**Computed volume per atom and formation energy of selected crystals that contain boron**

The table lists the volume per atom and formation energy of 15 crystals that contain boron, calculated with PBEsol in VASP.

\begin{tabular}{lrrr}
\hline
crystal & structure & volume per atom (Å³) & formation energy (eV/atom) \\
\hline
CoNiB & Ima2 & 8.38 & -0.301 \\
MoB2 & R-3m & 9.02 & -0.489 \\
Hf2TaNbB8 & Pmmm & 9.38 & -0.929 \\
YInB2N4 & Pmmm & 10.54 & 0.735 \\
YSc2BN4 & I-4m2 & 11.24 & -0.958 \\
YCo3NiB & P6/mmm & 11.72 & -0.362 \\
AlAu2BC2 & P-6m2 & 12.30 & 0.918 \\
K3Ta3B2O12 & P-62m & 13.14 & -2.718 \\
Nb5SiB2 & I4/mcm & 13.91 & -0.716 \\
B3SbP4 & P-4m2 & 14.72 & -0.125 \\
InPd6BBi & P-6 & 15.44 & -0.300 \\
CaSnBN & P4/nmm & 17.21 & -0.397 \\
Sc9InSn2B3 & P-3m1 & 19.64 & -0.569 \\
AlIn4BAs6 & P3m1 & 24.89 & -0.006 \\
Ga3In4BSb8 & P3m1 & 29.97 & 0.061 \\
\hline
\end{tabular}

Of the crystals listed, AlAu2BC2 has the highest formation energy, at 0.918 eV/atom, and K3Ta3B2O12 the lowest, at −2.718 eV/atom. No clear relation between the volume per atom and the formation energy is found in this table.